For 11 crystals that contain nitrogen, the band gaps were calculated with LDA using GPAW, and the results are collected in the table below. The geometries come from an earlier relaxation with rVV10. The mean atomic mass is determined by the formula and does not depend on the calculations.

\begin{tabular}{lrrr}
\hline
crystal & structure & band gap (eV) & mean atomic mass (u) \\
\hline
In2PN & P-6m2 & 0.00 & 68.66 \\
Ga2PN & P-6m2 & 0.00 & 46.11 \\
In2B2AsN3 & Pmm2 & 0.00 & 46.03 \\
Fe2P2Br3N3 & Cm & 0.00 & 45.54 \\
Ge4NClF4 & Cm & 2.46 & 41.60 \\
GaB2PN2 & Cm & 1.28 & 25.06 \\
Al2B2P3N & P-6m2 & 0.86 & 22.81 \\
AlN & WC type & 0.00 & 20.49 \\
AlB2PN2 & Cm & 1.27 & 17.93 \\
AlB2N3 & R32 & 2.17 & 15.10 \\
H4CN2O & P2\_12\_12 & 4.98 & 7.51 \\
\hline
\end{tabular}

- For the 6 crystals that contain phosphorus, the mean band gap comes to 0.57 eV. For all other crystals it is 1.92 eV.
- If the crystals are compared in pairs, the one with the larger band gap usually has the lower mean atomic mass.
- Compare Ge4NClF4 with AlN: Ge4NClF4 has the larger band gap (2.46 eV against 0.00 eV) but the higher mean atomic mass (41.60 u against 20.49 u).